## Data memo: band gap and mean nearest-neighbour distance of crystals of space group P-43m

This table collects band gap and mean nearest-neighbour distance for 6 crystals of space group P-43m, all obtained from PBEsol calculations in Quantum ESPRESSO 7.5.

<table>
<tr><th>crystal</th><th>band gap (eV)</th><th>mean nearest-neighbour distance (Å)</th></tr>
<tr><td>Ga4BiP3</td><td>0.00</td><td>2.4281</td></tr>
<tr><td>Au4BrN</td><td>1.04</td><td>2.0584</td></tr>
<tr><td>Zn3HgS4</td><td>1.23</td><td>2.3537</td></tr>
<tr><td>Ag4SO</td><td>0.80</td><td>2.0878</td></tr>
<tr><td>Li2Zn3Te4</td><td>1.39</td><td>2.6603</td></tr>
<tr><td>Li4Zn4P3N</td><td>0.26</td><td>2.2420</td></tr>
</table>

In this table, the mean nearest-neighbour distance and the band gap show no clear relation.

Expect the PBEsol band gaps to be lower than measured ones, as is usual for this method.